For a first look at crystals that contain silicon, the table shows the minimum optical phonon frequency, Young's modulus, bulk modulus and maximum zone-centre phonon frequency without LO shift of 8 of them, as calculated with non-SCC DFTB in DFTB+.

```json
[
  {"crystal": "SiO2", "structure": "rutile", "min. optical phonon at Γ (cm⁻¹)": 209.6, "Young's modulus (GPa)": 674, "bulk modulus (GPa)": 484.8, "max. phonon at Γ, no LO shift (cm⁻¹)": 1064},
  {"crystal": "SiC", "structure": "P6_3mc", "min. optical phonon at Γ (cm⁻¹)": 202.7, "Young's modulus (GPa)": 425, "bulk modulus (GPa)": 197.4, "max. phonon at Γ, no LO shift (cm⁻¹)": 800},
  {"crystal": "SiC", "structure": "P3m1", "min. optical phonon at Γ (cm⁻¹)": 172.8, "Young's modulus (GPa)": 425, "bulk modulus (GPa)": 197.2, "max. phonon at Γ, no LO shift (cm⁻¹)": 803},
  {"crystal": "SiC", "structure": "R3m", "min. optical phonon at Γ (cm⁻¹)": 102.6, "Young's modulus (GPa)": 425, "bulk modulus (GPa)": 197.1, "max. phonon at Γ, no LO shift (cm⁻¹)": 803},
  {"crystal": "SiC", "structure": "wurtzite", "min. optical phonon at Γ (cm⁻¹)": 273.9, "Young's modulus (GPa)": 425, "bulk modulus (GPa)": 194.7, "max. phonon at Γ, no LO shift (cm⁻¹)": 785},
  {"crystal": "Si3N4", "structure": "P6_3/m", "min. optical phonon at Γ (cm⁻¹)": 132.5, "Young's modulus (GPa)": 287, "bulk modulus (GPa)": 315.2, "max. phonon at Γ, no LO shift (cm⁻¹)": 1150},
  {"crystal": "SiO2", "structure": "P3_121", "min. optical phonon at Γ (cm⁻¹)": 110.8, "Young's modulus (GPa)": 72, "bulk modulus (GPa)": 24.6, "max. phonon at Γ, no LO shift (cm⁻¹)": 1178},
  {"crystal": "SiO2", "structure": "P3_221", "min. optical phonon at Γ (cm⁻¹)": 110.8, "Young's modulus (GPa)": 71, "bulk modulus (GPa)": 24.4, "max. phonon at Γ, no LO shift (cm⁻¹)": 1178}
]
```

The highest Young's modulus belongs to SiO2 (rutile) (674 GPa), and the lowest to SiO2 (P3_221) (71 GPa). There is a tendency here: a higher Young's modulus usually goes along with a higher bulk modulus. SiC (R3m) and Si3N4 go against this. With 425 GPa, SiC (R3m) has the higher Young's modulus (for Si3N4 it is 287 GPa), but the bulk modulus of SiC (R3m), 197.1 GPa, is lower than that of Si3N4, 315.2 GPa.